All entries are calculated values: the density, minimum optical phonon frequency and maximum zone-centre phonon frequency without LO shift of 8 crystals that contain hafnium, computed with revPBE using SIESTA.

| crystal | density (g/cm³) | min. optical phonon at Γ (cm⁻¹) | max. phonon at Γ, no LO shift (cm⁻¹) |
|---|---|---|---|
| ZrHf3O8 (P-43m) | 9.2 | −136.94 | 700 |
| HfV2 (cubic Laves) | 9.2 | −102.99 | 255 |
| Zr2HfO6 (C2) | 3.3 | 19.06 | 918 |
| HfNb2O6 (C222) | 3.5 | 38.70 | 865 |
| SrHfP2 (R-3m) | 5.9 | 95.56 | 318 |
| HfIr3 (Cu3Au type) | 19.9 | 131.58 | 174 |
| HfCr2 (cubic Laves) | 10.3 | 159.81 | 348 |
| ZrHfN2 (P4/mmm) | 10.2 | 170.82 | 489 |

A higher density is, for most entries, accompanied by a lower maximum zone-centre phonon frequency without LO shift. HfCr2 and HfV2 run counter to this tendency. With 10.3 g/cm³, HfCr2 has a higher density than HfV2 with 9.2 g/cm³, but a higher maximum zone-centre phonon frequency without LO shift: 348 cm⁻¹ compared with 255 cm⁻¹. With 19.9 g/cm³, HfIr3 has the highest density of all entries, whereas the density of Zr2HfO6, 3.3 g/cm³, is the lowest. A negative entry in the phonon frequency table denotes an imaginary frequency, and it follows that the structure is not stable in this form.